## Worked example: the longitudinal speed of sound, bulk modulus and lattice parameter a of crystals with the wurtzite structure

For 7 crystals with the wurtzite structure, the longitudinal speed of sound, bulk modulus and lattice parameter a were computed with PBE+D3. The program used was GPAW 26.7.0. The table summarises the results.

\begin{tabular}{lrrr}
\hline
crystal & longitudinal speed of sound (km/s) & bulk modulus (GPa) & a (Å) \\
\hline
AlAs & 5.79 & 70.9 & 4.02 \\
GaAs & 4.85 & 66.5 & 4.04 \\
AlSb & 4.69 & 53.2 & 4.36 \\
CdSe & 3.49 & 50.3 & 4.31 \\
GaSb & 4.03 & 49.2 & 4.35 \\
InSb & 3.52 & 42.2 & 4.62 \\
CdTe & 3.13 & 39.8 & 4.59 \\
\hline
\end{tabular}

Among these crystals, the longitudinal speed of sound is highest for AlAs and lowest for CdTe, with values of 5.79 km/s and 3.13 km/s respectively. Broadly speaking, the bulk modulus increases with the longitudinal speed of sound in this set, so that a higher longitudinal speed of sound generally means a higher bulk modulus. The trend does not hold for GaSb and CdSe. Although the longitudinal speed of sound of GaSb is higher (4.03 km/s compared with 3.49 km/s), its bulk modulus of 49.2 GPa is lower than the 50.3 GPa of CdSe. The series AlSb 4.69 km/s, GaSb 4.03 km/s, InSb 3.52 km/s is instructive. Only one element changes, moving down a group of the periodic table, and the longitudinal speed of sound falls at every step.